The table below lists the substitution energy and change in volume per atom of 8 point defects in crystals that contain selenium, all calculated with PBE+D3(BJ) in VASP.

```
crystal      crystal structure                      defect  substitution energy (eV)  change in volume (%)
Sn2SeS3                   P2/m  Bi-doped, cell of 24 atoms                     1.375                 1.644
Pt3Se4S2                 P-3m1  Ga-doped, cell of 36 atoms                    -0.260                 0.509
WSe2                  P6_3/mmc  Br-doped, cell of 24 atoms                     1.324                -0.264
Nb2W2Te3Se5               P3m1  Sb-doped, cell of 36 atoms                     1.208                -0.524
InSe                     P-6m2  Hg-doped, cell of 32 atoms                     1.059                -0.871
BiSbSe3                    R3m  Ge-doped, cell of 35 atoms                     0.453                -1.142
TaPtSeS3                  P3m1   N-doped, cell of 24 atoms                     3.097                -2.478
PtSnSeS3                    Pm  Ga-doped, cell of 24 atoms                     0.246                -4.371
```

- Of the crystals listed, Bi-doped Sn2SeS3 has the largest change in volume per atom (1.644 %), while the smallest change in volume per atom belongs to Ga-doped PtSnSeS3 (-4.371 %).
- The substitution energy and the change in volume per atom do not appear to be related in any consistent way for these crystals.
- Averaged over the 3 crystals that contain platinum, the change in volume per atom is -2.113 %, compared with -0.231 % for the others.

Here the defects carry no charge, and each energy refers to exchange of atoms with the pure elements.